### Density and volume per atom for crystals that contain indium

The table lists the density and volume per atom of 19 crystals that contain indium. All values were calculated with PET-MAD-S 1.6 in UPET.

\begin{tabular}{lrrr}
\hline
crystal & structure & density (g/cm³) & volume per atom (Å³) \\
\hline
In4Sb3As & P3m1 & 5.615 & 33.25 \\
InI & CsCl type & 5.319 & 37.73 \\
Zn4In2CuAgSe8 & Amm2 & 5.499 & 24.43 \\
In4BiSbP2 & Pmm2 & 5.754 & 30.73 \\
In4SbAsP2 & P-42m & 5.223 & 28.53 \\
YSc2In3N6 & C2/m & 6.734 & 12.48 \\
NaInS2 & R-3m & 3.981 & 21.06 \\
AlIn3P4 & P-43m & 4.232 & 24.29 \\
In3Au3As2N2 & P4mm & 9.358 & 19.75 \\
AlGa2InAs4 & P-42m & 4.988 & 24.17 \\
Al2InN3 & Cmc2\_1 & 4.913 & 11.87 \\
AlIn3B2N6 & Cm & 5.968 & 11.06 \\
CuInS2 & P-4m2 & 4.747 & 21.20 \\
In5SbAs3P & P1 & 5.446 & 29.02 \\
Al2In3Sb4As & Cm & 5.120 & 31.15 \\
ScAl6InN8 & Cm & 3.912 & 11.51 \\
ScAlInN3 & Imm2 & 5.892 & 10.75 \\
ScIn3N4 & P3m1 & 6.045 & 15.29 \\
Al2InBAs4 & Pm & 4.620 & 21.53 \\
\hline
\end{tabular}

The density and the volume per atom show no clear relation in this table. Density in g/cm³ is 1.6605 times the mean atomic mass in u, divided by the volume per atom in Å³. Of all entries, In3Au3As2N2 shows the highest density, 9.358 g/cm³. At the other end is ScAl6InN8, with 3.912 g/cm³.